For 7 point defects in crystals that contain oxygen, the table reports the defect formation energy, maximum gap near the Fermi level and maximum shift of a host atom. These are calculated values: the unnamed code was used with PBE throughout.

```
crystal    crystal structure                                             defect  defect formation energy (eV)  max. gap near the Fermi level (eV)  max. shift of a host atom (Å)
ZrHfSi2O8              I-4m2         Si vacancy (site 1 of 2), cell of 35 atoms                        14.774                               3.755                           0.11
ScAl3O6                   R3         Al vacancy (site 2 of 3), cell of 39 atoms                        11.251                               4.882                           0.23
Li2TaNbO6                 R3         Li vacancy (site 1 of 2), cell of 39 atoms                         5.400                               4.114                           0.21
Y2O3                    Ia-3          Y vacancy (site 1 of 2), cell of 39 atoms                         4.628                               4.058                           0.30
LuScSi2O7                 C2                  Lu interstitial, cell of 34 atoms                         3.808                               3.649                           0.84
Si3GeO8                 P2/m  Ge-on-Si antisite (site 2 of 2), cell of 72 atoms                         3.131                               3.501                           0.09
MgZnO2                  Cmmm                  Li interstitial, cell of 33 atoms                         0.221                               1.924                           0.31
```

The largest maximum gap near the Fermi level in the table belongs to the Al vacancy in ScAl3O6, at 4.882 eV. The smallest belongs to the Li interstitial in MgZnO2, at 1.924 eV. The defect formation energy and the maximum gap near the Fermi level tend to go together in this table: a higher defect formation energy usually comes with a larger maximum gap near the Fermi level. The Si vacancy in ZrHfSi2O8 and the Li vacancy in Li2TaNbO6 go against this tendency. The defect formation energy of the Si vacancy in ZrHfSi2O8 (14.774 eV) is higher than that of the Li vacancy in Li2TaNbO6 (5.400 eV), yet its maximum gap near the Fermi level (3.755 eV) is smaller than the maximum gap near the Fermi level of the Li vacancy in Li2TaNbO6 (4.114 eV).